**Calculated mean nearest-neighbour distance and longitudinal speed of sound of crystals of three elements**

Calculated values of mean nearest-neighbour distance and longitudinal speed of sound are reported here for 12 crystals of three elements. All calculations used PBEsol as implemented in VASP 6.6.1.

```
crystal,structure,mean nearest-neighbour distance (Å),longitudinal speed of sound (km/s)
GaAlN2,P4/mmm,2.070,9.197
YNbO4,Cmmm,2.017,7.408
TiAl6W,P4/mmm,2.682,6.961
BeAl2Rh3,P-3m1,2.489,6.702
Hf2N2O,I4/mmm,2.012,5.405
LuYO3,P2_1/m,2.197,5.247
Sc2SbAs,P4/mmm,2.813,5.121
Mg2HgS3,P3m1,2.463,4.466
LaCuSb2,P4/nmm,2.899,3.957
Cd3HgS4,P-43m,2.529,3.901
LiRuPb2,Heusler,2.900,3.135
Rb4MoS4,P-43m,2.752,2.931
```

Of all entries, LiRuPb2 shows the largest mean nearest-neighbour distance (2.900 Å) and Hf2N2O the smallest (2.012 Å). Where the mean nearest-neighbour distance is larger, the longitudinal speed of sound is usually lower. The tendency does not hold for TiAl6W compared with LuYO3. With mean nearest-neighbour distance values of 2.682 Å and 2.197 Å, their longitudinal speeds of sound are 6.961 km/s and 5.247 km/s, so the longitudinal speed of sound of TiAl6W is higher. A second exception is Sc2SbAs against Cd3HgS4: the mean nearest-neighbour distance of Sc2SbAs is larger (2.813 Å against 2.529 Å), yet its longitudinal speed of sound is higher (5.121 km/s against 3.901 km/s).